Densities of crystals that contain selenium

We calculated the densities of 12 crystals that contain selenium with r2SCAN+D3(BJ), using VASP, and collected the results in the table. You can get the mean atomic mass from the formula alone, without any calculation of the crystal.

| crystal | structure | mean atomic mass (u) | density (g/cm³) |
|---|---|---|---|
| WSe2 | R3m | 113.93 | 9.19 |
| Bi3SbTe4Se2 | Pm | 141.70 | 7.24 |
| ZrHf2Te4SeS | Cm | 118.85 | 6.80 |
| In2Se3 | R-3m | 93.31 | 6.09 |
| Sn2TeSe2S | Pm | 92.50 | 5.63 |
| Nb2Mo2Se3S5 | P3m1 | 64.58 | 5.48 |
| Ga8Te3Se5 | P3m1 | 83.46 | 5.20 |
| In8SeS7 | R3m | 76.37 | 4.71 |
| CuSe2O5 | C2/c | 37.69 | 4.62 |
| Al3InSe4 | Cm | 63.96 | 4.10 |
| P8Se11O | P1 | 56.62 | 3.85 |
| Mg2SeS | P-4m2 | 39.91 | 2.77 |

Compare the density and mean atomic mass columns: a higher density tends to go with a higher mean atomic mass. Not every pair follows this. For CuSe2O5 and P8Se11O the density is 4.62 g/cm³ and 3.85 g/cm³, and the mean atomic mass is 37.69 u and 56.62 u, so CuSe2O5 has the higher density but the lower mean atomic mass. Density is mean atomic mass over volume per atom. For P8Se11O the volume per atom is 24.425 Å³ and for CuSe2O5 it is 13.543 Å³, so P8Se11O ends up less dense even though its atoms are heavier. Among these crystals, Mg2SeS has the lowest density (2.77 g/cm³) and WSe2 the highest (9.19 g/cm³).